### Data on crystals that contain gold: volume per atom and density

This table collects calculated volume per atom and density for 14 crystals that contain gold, obtained with PBE as implemented in GPAW 26.7.0.

```
crystal     structure  volume per atom (Å³)  density (g/cm³)
Ba2AgAuBi2      P-3m1                 34.03              8.1
Cs2InAuCl6     Pmn2_1                 33.39              3.9
AuSbTeSe         P3m1                 26.29              8.3
AuSn2        fluorite                 26.13              9.2
AuSb2            Pa-3                 25.98              9.4
Ag2Au2SeS        Amm2                 23.88              8.4
YMgAuPb         F-43m                 23.62              9.1
KNa3Au8          P3m1                 21.91             10.6
Cu2AuPdSn4       Pmm2                 20.87              9.0
Mg4AgAu3        Im-3m                 18.12              9.1
LiCuAu           Imma                 16.63              8.9
AuBS2           I-42d                 16.35              6.9
Al5Cu3AgAu         Cm                 15.62              6.7
CuAu             C2/m                 15.36             14.1
```

No clear connection between density and volume per atom appears in these data. Dividing the mean atomic mass in u by the volume per atom in Å³ and multiplying by 1.6605 yields the density in g/cm³. The density ranges from 3.9 g/cm³ for Cs2InAuCl6 to 14.1 g/cm³ for CuAu. For AuSn2 and Mg4AgAu3, the density is nearly identical (9.2 g/cm³, 9.1 g/cm³), while the volume per atom is 26.13 Å³ and 18.12 Å³ respectively.

A calculated result does not mean that a crystal can be made. Some entries here exist only on paper.